Below are calculated values of substitution energy and distance to the site's neighbours for 7 tellurium-doped crystals. The calculations used MACE-MPA-0 in MACE 0.3.16.

| crystal | crystal structure | defect | substitution energy (eV) | mean distance to neighbours (Å) |
|---|---|---|---|---|
| Ni2SeS | P-6m2 | Te-doped, cell of 36 atoms | 0.326 | 2.593 |
| MgO2 | Pa-3 | Te-doped, cell of 48 atoms | 3.821 | 2.219 |
| Al2AsP | P3m1 | Te-doped, cell of 36 atoms | 0.150 | 2.691 |
| HfCu2P2 | P-3m1 | Te-doped, cell of 30 atoms | 0.975 | 2.791 |
| Mg2ZnCd2S5 | Imm2 | Te-doped, cell of 30 atoms | 1.122 | 2.764 |
| SbS2 | – | Te-doped, sheet, cell of 30 atoms | 0.334 | 2.812 |
| MgSe | wurtzite | Te-doped, cell of 36 atoms | 0.841 | 2.771 |

Of all entries, Te-doped SbS2 shows the largest distance to the site's neighbours (2.812 Å). The smallest distance to the site's neighbours belongs to Te-doped MgO2 (2.219 Å). In this set, the substitution energy does not follow the distance to the site's neighbours in any clear way.

The defects are neutral. Their energies are for atoms exchanged with the pure elements.